Below we give the minimum direct gap and Young's modulus for 18 crystals with the zinc-blende structure, as calculated with r2SCAN+D4 in VASP 6.6.1.

| crystal | minimum direct gap (eV) | Young's modulus (GPa) |
|---|---|---|
| BN | 9.6 | 908.7 |
| BeO | 8.6 | 400.3 |
| BeS | 6.2 | 170.5 |
| BeSe | 5.1 | 139.1 |
| AlN | 5.0 | 334.2 |
| MgO | 4.4 | 137.8 |
| MgS | 4.2 | 57.0 |
| AlP | 4.0 | 131.7 |
| BeTe | 4.0 | 104.8 |
| MgSe | 3.4 | 47.7 |
| MgTe | 3.2 | 36.4 |
| GaP | 2.4 | 145.6 |
| ZnSe | 1.9 | 73.0 |
| ZnTe | 1.9 | 60.3 |
| CdTe | 1.2 | 37.5 |
| InP | 1.1 | 89.5 |
| CdSe | 1.0 | 40.5 |
| GaSb | 0.5 | 79.8 |

The highest Young's modulus belongs to BN (908.7 GPa) and the lowest Young's modulus to MgTe (36.4 GPa). A higher Young's modulus mostly goes with a larger minimum direct gap in this set.

GaSb and MgTe illustrate a departure: the Young's modulus is 79.8 GPa for GaSb and 36.4 GPa for MgTe, but the minimum direct gap of GaSb (0.5 eV) is smaller than that of MgTe (3.2 eV). In the series AlP 131.7 GPa, GaP 145.6 GPa, InP 89.5 GPa, one element moves down its group of the periodic table, and the Young's modulus changes direction along the way.